**A look at density of states near the Fermi level and distance to the site's neighbours in yttrium-doped crystals**

For 11 yttrium-doped crystals, we calculated the density of states near the Fermi level and distance to the site's neighbours with PBE, using the unnamed code, and gathered the results in the table.

| crystal | crystal structure | defect | DOS within 0.4 eV of the Fermi level (states/eV per atom) | mean distance to neighbours (Å) |
|---|---|---|---|---|
| ZrHfC2 | R-3m | Y-doped, +1% biaxial strain in the (0001) plane, cell of 32 atoms | 0.2 | 2.429 |
| SrCu2O3 | Pmmn | Y-doped, cell of 48 atoms | 0.3 | 2.455 |
| HfB2 | P6/mmm | Y-doped, cell of 54 atoms | 0.1 | 2.556 |
| SrGe2PbO6 | P4/mmm | Y-doped, cell of 40 atoms | 0.0 | 2.651 |
| HfTiSi4 | C2/m | Y-doped, cell of 36 atoms | 0.3 | 2.817 |
| LuMnCoSi2 | I-4m2 | Y-doped, cell of 25 atoms | 0.8 | 3.076 |
| LaTe | rock salt | Y-doped, cell of 32 atoms | 0.7 | 3.153 |
| ZrHf | WC type | Y-doped, cell of 36 atoms | 1.0 | 3.238 |
| La5Sb3 | P6_3/mcm | Y-doped, cell of 32 atoms | 1.0 | 3.339 |
| BaPd2As2 | I4/mmm | Y-doped, cell of 25 atoms | 0.4 | 3.417 |
| La2Au5Pd5 | P-3m1 | Y-doped, cell of 36 atoms | 0.4 | 3.473 |

Here density of states near the Fermi level and distance to the site's neighbours go hand in hand. Where the density of states near the Fermi level is higher, the distance to the site's neighbours is usually larger too. The trend does not hold for Y-doped ZrHf and Y-doped La2Au5Pd5. With 1.0 states/eV per atom against 0.4 states/eV per atom, Y-doped ZrHf is the one whose density of states near the Fermi level is higher, but its distance to the site's neighbours is smaller (3.238 Å against 3.473 Å). On average, the density of states near the Fermi level is 0.7 states/eV per atom for the 3 crystals that contain lanthanum and 0.4 states/eV per atom for the others.